**Computed maximum shift of a host atom and outward shift of the neighbours of point defects in crystals that contain gallium**

Below are the maximum shift of a host atom and outward shift of the neighbours of 14 point defects in crystals that contain gallium, all calculated with PBEsol using GPAW 26.7.0.

```
crystal      crystal structure                                                                   defect  max. shift of a host atom (Å)  mean outward shift of neighbours (Å)
KGa3                     I-4m2                               Ga vacancy (4-fold site), cell of 23 atoms                          0.567                                 -0.56
GaCuSe2                  I-42d                                      Ga-on-Cu antisite, cell of 32 atoms                          0.125                                  0.12
Ga2InAs3                    Cm                               Ga vacancy (site 1 of 4), cell of 23 atoms                          0.386                                 -0.28
Ga5InAs6                  Pmm2                               Ga vacancy (site 1 of 3), cell of 23 atoms                          0.369                                 -0.29
LiGaTe2                    R3m                     Te vacancy (next to 1 Ga and 3 Li), cell of 27 atoms                          0.599                                 -0.37
Ga3InAs4                   R3m                                      Ga-on-In antisite, cell of 32 atoms                          0.135                                 -0.11
Li4GaAu2As                 R3m  Au-on-Li antisite (next to 3 As, 4 Au, 3 Ga and 4 Li), cell of 32 atoms                          0.278                                  0.02
GaAs                      R-3m                                             Ga vacancy, cell of 27 atoms                          0.588                                 -0.07
AlGa5As6                    Pm                               As vacancy (site 4 of 6), cell of 23 atoms                          0.552                                 -0.16
AlGa2As3                  P3m1                               Ga vacancy (site 1 of 4), cell of 35 atoms                          0.350                                 -0.28
Ga3SbAs2                    Cm                               Ga vacancy (site 1 of 6), cell of 35 atoms                          0.298                                 -0.28
Al2GaIn3Sb6               P3m1                       In-on-Sb antisite (next to 4 Al), cell of 36 atoms                          0.087                                 -0.03
GaSe                         –                               Se-on-Ga antisite, sheet, cell of 36 atoms                          0.244                                  0.21
Ga2SbAs                  P-4m2                                             Sb vacancy, cell of 31 atoms                          0.704                                 -0.51
```

Crystals with a larger outward shift of the neighbours mostly have a smaller maximum shift of a host atom. Against this trend, the Ga vacancy in GaAs has a maximum shift of a host atom of 0.588 Å, which is larger than the 0.369 Å of the Ga vacancy in Ga5InAs6, although its outward shift of the neighbours of -0.07 Å is larger than the -0.29 Å of the Ga vacancy in Ga5InAs6. I found a further exception in the Se-on-Ga antisite in GaSe and the In-on-Sb antisite in Al2GaIn3Sb6. The outward shift of the neighbours of the Se-on-Ga antisite in GaSe is larger (0.21 Å versus -0.03 Å for the In-on-Sb antisite in Al2GaIn3Sb6), but its maximum shift of a host atom is larger than that of the In-on-Sb antisite in Al2GaIn3Sb6 (0.244 Å versus 0.087 Å). In this set, the Se-on-Ga antisite in GaSe has the largest outward shift of the neighbours and the Ga vacancy in KGa3 the smallest outward shift of the neighbours, with values of 0.21 Å and -0.56 Å.